Here we report the surface energy and mean nearest-neighbour distance for 11 films with (10-10) faces, all calculated with EAM using LAMMPS.

```json
[
  {"crystal": "FeNi(10-10)", "crystal structure": "R-3m", "film": "3.6 Å", "surface energy (J/m²)": 1.81, "mean nearest-neighbour distance (Å)": 2.41},
  {"crystal": "Al3CoNi2(10-10)", "crystal structure": "P-3m1", "film": "10.5 Å", "surface energy (J/m²)": 2.57, "mean nearest-neighbour distance (Å)": 2.43},
  {"crystal": "Al2Ni(10-10)", "crystal structure": "P-3m1", "film": "12.0 Å", "surface energy (J/m²)": 1.30, "mean nearest-neighbour distance (Å)": 2.43},
  {"crystal": "Al2Cu(10-10)", "crystal structure": "CdI2 type", "film": "4.9 Å", "surface energy (J/m²)": 1.24, "mean nearest-neighbour distance (Å)": 2.49},
  {"crystal": "Fe3Co3NiPd2(10-10)", "crystal structure": "P31m", "film": "15.4 Å", "surface energy (J/m²)": 1.90, "mean nearest-neighbour distance (Å)": 2.50},
  {"crystal": "Ni2Cu7(10-10)", "crystal structure": "P-31m", "film": "7.5 Å", "surface energy (J/m²)": 2.43, "mean nearest-neighbour distance (Å)": 2.50},
  {"crystal": "AuPd(10-10)", "crystal structure": "R-3m", "film": "4.9 Å", "surface energy (J/m²)": 1.32, "mean nearest-neighbour distance (Å)": 2.66},
  {"crystal": "AgAu(10-10)", "crystal structure": "R-3m", "film": "5.9 Å", "surface energy (J/m²)": 1.09, "mean nearest-neighbour distance (Å)": 2.75},
  {"crystal": "AlAg(10-10)", "crystal structure": "R-3m", "film": "4.2 Å", "surface energy (J/m²)": 1.14, "mean nearest-neighbour distance (Å)": 2.77},
  {"crystal": "MgAl(10-10)", "crystal structure": "R-3m", "film": "9.6 Å", "surface energy (J/m²)": 0.65, "mean nearest-neighbour distance (Å)": 2.80},
  {"crystal": "Mg5Pb(10-10)", "crystal structure": "P-62m", "film": "4.8 Å", "surface energy (J/m²)": 0.46, "mean nearest-neighbour distance (Å)": 3.19}
]
```

Al3CoNi2(10-10) has the highest surface energy in the table, at 2.57 J/m², and Mg5Pb(10-10) has the lowest, at 0.46 J/m². A larger mean nearest-neighbour distance generally goes with a lower surface energy in this table.

Fe3Co3NiPd2(10-10) breaks the pattern relative to Al2Ni(10-10). Its mean nearest-neighbour distance is larger (2.50 Å against 2.43 Å), while its surface energy is higher (1.90 J/m² against 1.30 J/m²). The 5 crystals that contain nickel have a mean surface energy of 2.00 J/m². The others average 0.98 J/m².